Below are 9 crystals that contain oxygen. For each one the minimum optical phonon frequency, bulk modulus, formation energy and shear modulus were calculated with r2SCAN, using the unnamed plane-wave code.

| crystal | structure | min. optical phonon at Γ (cm⁻¹) | bulk modulus (GPa) | formation energy (eV/atom) | shear modulus (GPa) |
|---|---|---|---|---|---|
| SiO2 | rutile | 232 | 310.4 | −2.8788 | 226.53 |
| HfTiO4 | I4_1md | 57 | 226.1 | −3.5169 | 108.87 |
| HfO2 | P2_1/c | 113 | 206.4 | −3.8021 | 103.49 |
| Ba3ZrSn2O9 | P4/mmm | 80 | 159.9 | −2.8478 | 101.48 |
| ZrO2 | P4_2/mnm | 117 | 213.1 | −3.6855 | 98.65 |
| Mg2SnO4 | Pbam | 112 | 149.1 | −2.4676 | 89.88 |
| ScGaIn2O6 | P-6m2 | 80 | 182.5 | −2.3641 | 71.63 |
| ZnGeO3 | R-3 | 132 | 195.4 | −1.7555 | 62.50 |
| Mg2CdHg3O6 | C2/m | 69 | 101.1 | −1.4043 | 23.39 |

Crystals with a higher formation energy mostly have a lower shear modulus. The trend fails for SiO2 and HfO2. Their formation energy values are −2.8788 eV/atom and −3.8021 eV/atom. Their shear modulus values are 226.53 GPa and 103.49 GPa. The shear modulus of SiO2 is higher, although its formation energy is higher. The formation energy ranges from −3.8021 eV/atom for HfO2 to −1.4043 eV/atom for Mg2CdHg3O6. A calculation like this does not show that a crystal can be made. Some of these crystals exist only on paper.